**Crystals that contain aluminium: formation energy, maximum zone-centre phonon frequency without LO shift and volume per atom**

We report the formation energy, maximum zone-centre phonon frequency without LO shift and volume per atom of 10 crystals that contain aluminium, calculated at the PBEsol level with GPAW. The formula alone determines the mean atomic mass listed in the table.

```
crystal	structure	formation energy (eV/atom)	mean atomic mass (u)	max. phonon at Γ, no LO shift (cm⁻¹)	volume per atom (Å³)
AlTlBi2	P4/mmm	0.168	162	102	27.529
AlCuTe2	P3m1	-0.218	86	347	26.996
Al5BiP4	I-4	-0.405	47	424	22.306
Al3Mo	I4/mmm	-0.251	44	378	14.899
AlCuRu	half-Heusler	0.253	64	288	14.765
TiAlCuIr	F-43m	-0.642	83	306	13.799
AlGaIrRu	P4mm	-0.611	97	363	13.419
AlGaNiRu	P4mm	-0.542	64	349	12.663
Al2CoNi	P4/mmm	-0.627	43	385	11.587
LaLuAl2O6	R32	-3.318	46	756	10.464
```

- Among all entries, AlTlBi2 has the largest volume per atom at 27.529 Å³, while LaLuAl2O6 has the smallest at 10.464 Å³.
- A larger volume per atom mostly goes with a higher formation energy, though not in every case.
- This does not hold for AlCuTe2 and AlCuRu: AlCuTe2 has the larger volume per atom (26.996 Å³ against 14.765 Å³), but its formation energy is lower (-0.218 eV/atom against 0.253 eV/atom).